The table below contains 17 crystals of space group P-3m1 that contain sulfur. For each of them it gives the volume per atom, elastic constant C33, elastic constant C11 and elastic constant C12, which were calculated with MACE-MPA-0+D3(BJ) using MACE 0.3.16.

\begin{tabular}{lrrrr}
\hline
crystal & volume per atom (Å³) & C33 (GPa) & C11 (GPa) & C12 (GPa) \\
\hline
WSeS & 18.95 & 79.38 & 218 & 36 \\
MoSeS & 19.02 & 69.59 & 243 & 52 \\
ZrPtS4 & 19.92 & 35.95 & 157 & 46 \\
ZrTi2S6 & 20.07 & 40.70 & 154 & 33 \\
PtSnS4 & 20.69 & 37.06 & 154 & 57 \\
ZrHf4Ti3S16 & 20.77 & 35.50 & 153 & 33 \\
TiSn4S10 & 21.47 & 44.15 & 141 & 46 \\
Zr3Hf4TiS16 & 21.52 & 44.88 & 155 & 33 \\
Zr2Hf3S10 & 21.79 & 48.85 & 156 & 33 \\
Sc2GaInS6 & 22.02 & 139.55 & 93 & 106 \\
Zr2SeS3 & 22.78 & 44.27 & 139 & 27 \\
Hf2Se3S & 23.35 & 49.75 & 124 & 19 \\
Mg2Ga2Te2S3 & 23.75 & 56.47 & 90 & 38 \\
Mg2Al2Te2S3 & 23.79 & 64.15 & 88 & 34 \\
SrCa2S3 & 23.90 & 99.37 & 108 & 30 \\
Mg2In2Te2S3 & 25.84 & 68.27 & 64 & 28 \\
In2SeS & 28.80 & 52.83 & 74 & 28 \\
\hline
\end{tabular}

Crystals with a larger volume per atom mostly have a lower elastic constant C11, though not in every case. Compare Zr2Hf3S10 with ZrHf4Ti3S16. Although Zr2Hf3S10 has the larger volume per atom (21.79 Å³, against 20.77 Å³ for ZrHf4Ti3S16), its elastic constant C11 of 156 GPa is higher than the 153 GPa of ZrHf4Ti3S16. The series Mg2Al2Te2S3 23.79 Å³, Mg2Ga2Te2S3 23.75 Å³, Mg2In2Te2S3 25.84 Å³ replaces one element by the next heavier member of its group each time. The volume per atom does not change in one direction throughout.